## Calculated density and mean nearest-neighbour distance of crystals of space group P-6m2

Below are 12 crystals of space group P-6m2. Their density and mean nearest-neighbour distance come from calculations with optB88-vdW in CP2K 2026.2. The mean atomic mass is fixed by the formula. The calculations do not change it. These calculations do not show whether all of these crystals can be made. Some of them exist only on paper.

| crystal | density (g/cm³) | mean nearest-neighbour distance (Å) | mean atomic mass (u) |
|---|---|---|---|
| Y4As2S3 | 4.342 | 2.752 | 66.85 |
| BN | 2.299 | 1.450 | 12.41 |
| ZnPbSe2 | 5.541 | 2.629 | 107.63 |
| ZnCdSeS | 4.434 | 2.493 | 72.21 |
| Y4Sb2S3 | 4.640 | 2.817 | 77.26 |
| ZnSi4PbN2 | 5.066 | 2.293 | 51.62 |
| WMoS4 | 6.182 | 2.423 | 68.01 |
| ZrSeS | 4.649 | 2.660 | 67.42 |
| TiNbAlC | 5.231 | 2.322 | 44.94 |
| CdSnS2 | 3.838 | 2.597 | 73.81 |
| TaMo3S8 | 5.329 | 2.446 | 60.44 |
| Hf3ReS8 | 6.412 | 2.526 | 81.51 |

Crystals with a larger mean nearest-neighbour distance mostly have a higher mean atomic mass as well. This is a trend, not a strict rule. The trend does not hold for Y4As2S3 and Hf3ReS8. Y4As2S3 has a mean nearest-neighbour distance of 2.752 Å and Hf3ReS8 one of 2.526 Å. Still, the mean atomic mass of Y4As2S3 is lower: 66.85 u against 81.51 u. One more exception is Y4Sb2S3 compared with ZnPbSe2. Its mean nearest-neighbour distance is larger, 2.817 Å against 2.629 Å. Its mean atomic mass is lower, 77.26 u against 107.63 u. Y4Sb2S3 has the largest mean nearest-neighbour distance in the table, at 2.817 Å. BN has the smallest mean nearest-neighbour distance, at 1.450 Å. Compare ZnPbSe2 and ZrSeS. Their mean nearest-neighbour distance is nearly equal, at 2.629 Å and 2.660 Å. Their mean atomic mass differs clearly, at 107.63 u and 67.42 u.